## A table of Young's modulus, formation energy and lattice parameter c for crystals of space group P-3m1 that contain thallium

Each row of the table is one of 7 crystals of space group P-3m1 that contain thallium, and the columns give the Young's modulus, formation energy and lattice parameter c. These numbers were not measured but calculated, with PET-OMat-S in UPET.

| crystal | Young's modulus (GPa) | formation energy (eV/atom) | c (Å) |
|---|---|---|---|
| MgTl2C2 | 25.20 | 1.255 | 7.2692 |
| TlIr2Pb2 | 55.64 | 0.354 | 5.8923 |
| TlIr2Ge2 | 57.78 | 0.091 | 4.9217 |
| TlIr2Sn2 | 84.21 | 0.036 | 5.6890 |
| TlIr2Si2 | 42.62 | 0.016 | 4.8883 |
| La3Zn2Tl | 44.91 | -0.339 | 6.7230 |
| La3ZnTl2 | 32.20 | -0.374 | 6.8343 |

In this table, the Young's modulus and the formation energy do not seem to be related in any clear way. The crystal with the highest formation energy is MgTl2C2 (1.255 eV/atom), and the one with the lowest formation energy is La3ZnTl2 (-0.374 eV/atom).